Computed mean nearest-neighbour distance, density and minimum optical phonon frequency of selected crystals that contain oxygen

For 10 crystals that contain oxygen, mean nearest-neighbour distance, density and minimum optical phonon frequency were computed at the MACE-MPA-0 level using MACE and are summarized in the table.

<table>
<tr><th>crystal</th><th>structure</th><th>mean nearest-neighbour distance (Å)</th><th>density (g/cm³)</th><th>min. optical phonon at Γ (cm⁻¹)</th></tr>
<tr><td>Ba4Zr5PbO15</td><td>P4/mmm</td><td>2.295</td><td>6.298</td><td>−93.33</td></tr>
<tr><td>ZrSn2Pb3O9</td><td>P4/mmm</td><td>2.237</td><td>8.474</td><td>−120.99</td></tr>
<tr><td>BaSn2PbO6</td><td>Pm</td><td>2.192</td><td>7.772</td><td>−42.55</td></tr>
<tr><td>LaScAl2O6</td><td>P3m1</td><td>2.082</td><td>4.901</td><td>−107.02</td></tr>
<tr><td>Nd2HgSiO6</td><td>P4/mmm</td><td>2.055</td><td>7.793</td><td>−366.55</td></tr>
<tr><td>La2ScAlO6</td><td>P2_1/c</td><td>2.049</td><td>6.021</td><td>86.58</td></tr>
<tr><td>ZrPb2O6</td><td>C222</td><td>2.017</td><td>4.104</td><td>−58.00</td></tr>
<tr><td>SrAl2PbO6</td><td>Imm2</td><td>2.004</td><td>6.639</td><td>−86.92</td></tr>
<tr><td>Sc2Si3N4O3</td><td>P-42_1m</td><td>1.767</td><td>3.375</td><td>−121.61</td></tr>
<tr><td>SiGeSn2O8</td><td>P3m1</td><td>1.766</td><td>2.715</td><td>−214.05</td></tr>
</table>

La2ScAlO6 has the highest minimum optical phonon frequency in the table (86.58 cm⁻¹), and Nd2HgSiO6 has the lowest minimum optical phonon frequency (−366.55 cm⁻¹). No clear relation between minimum optical phonon frequency and mean nearest-neighbour distance is apparent in this set.

Where the table lists a negative phonon frequency, that frequency is imaginary. Such a mode implies that this form of the structure is not stable. Such calculations give no indication of whether every crystal here can be made. Some are hypothetical.